For 8 crystals that contain gallium, the maximum zone-centre phonon frequency without LO shift and longitudinal speed of sound were calculated in UPET at the PET-MAD-S 1.6 level and are listed in the table.

```
crystal         structure  max. phonon at Γ, no LO shift (cm⁻¹)  longitudinal speed of sound (km/s)
Ga3In2AuSb6          P3m1                                 215.4                                 3.5
GaIn3Sb3P            Amm2                                 290.0                                 3.8
Ga3InSb4               Pm                                 214.5                                 3.9
Al5Ga2InSb2As6         Pm                                 363.5                                 4.9
Ga5SbAs2P2           Imm2                                 354.3                                 4.9
Zr10AlGaSi6         P-31m                                 371.6                                 6.1
AlGaS3               C2/m                                 415.4                                 6.4
Al3Ga2InP6           P31m                                 420.1                                 6.4
```

The longitudinal speed of sound mostly follows the maximum zone-centre phonon frequency without LO shift. A crystal whose maximum zone-centre phonon frequency without LO shift is higher usually also has a higher longitudinal speed of sound. An exception appears with Ga3In2AuSb6, whose maximum zone-centre phonon frequency without LO shift of 215.4 cm⁻¹ exceeds that of Ga3InSb4 (214.5 cm⁻¹). Its longitudinal speed of sound, 3.5 km/s, is nevertheless lower than that of Ga3InSb4, 3.9 km/s. The maximum zone-centre phonon frequency without LO shift is highest for Al3Ga2InP6 and lowest for Ga3InSb4, with values of 420.1 cm⁻¹ and 214.5 cm⁻¹. Averaged over the 4 crystals that contain aluminium, the maximum zone-centre phonon frequency without LO shift is 392.6 cm⁻¹. For the rest it is 268.6 cm⁻¹.